The table below lists the surface energy and mean nearest-neighbour distance of 9 films with (110) faces, which I calculated with PET-MAD-S 1.6 in UPET.

| crystal | crystal structure | film | surface energy (J/m²) | mean nearest-neighbour distance (Å) |
|---|---|---|---|---|
| CdTe(110) | zinc blende | 11.5 Å | 0.3 | 2.80 |
| YAuPb(110) | half-Heusler | 11.9 Å | 1.1 | 2.91 |
| Ni2AgSn(110) | Heusler | 4.3 Å | 1.1 | 2.60 |
| WP2(110) | C2/m | 11.6 Å | 1.4 | 2.37 |
| Ti2AlGa(110) | Pmmm | 4.6 Å | 1.9 | 2.78 |
| Zr2Cu(110) | I4/mmm | 11.3 Å | 1.9 | 2.76 |
| NbP(110) | I4_1md | 3.5 Å | 2.2 | 2.47 |
| Al3Ru2(110) | I4/mmm | 4.3 Å | 2.2 | 2.54 |
| YN(110) | rock salt | 8.6 Å | 2.5 | 2.33 |

The surface energy ranges from 0.3 J/m² for CdTe(110) up to 2.5 J/m² for YN(110). On the whole, crystals with a higher surface energy have a smaller mean nearest-neighbour distance, though the rule is not strict. Compare Ti2AlGa(110) and Ni2AgSn(110). The surface energy is 1.9 J/m² for Ti2AlGa(110) and 1.1 J/m² for Ni2AgSn(110), the mean nearest-neighbour distance 2.78 Å and 2.60 Å. Here the crystal with the higher surface energy has the larger mean nearest-neighbour distance, contrary to the trend. Al3Ru2(110) and WP2(110) break the tendency too. I get a higher surface energy for Al3Ru2(110) (2.2 J/m², compared with 1.4 J/m² for WP2(110)), but the mean nearest-neighbour distance of Al3Ru2(110) is larger, at 2.54 Å compared with 2.37 Å.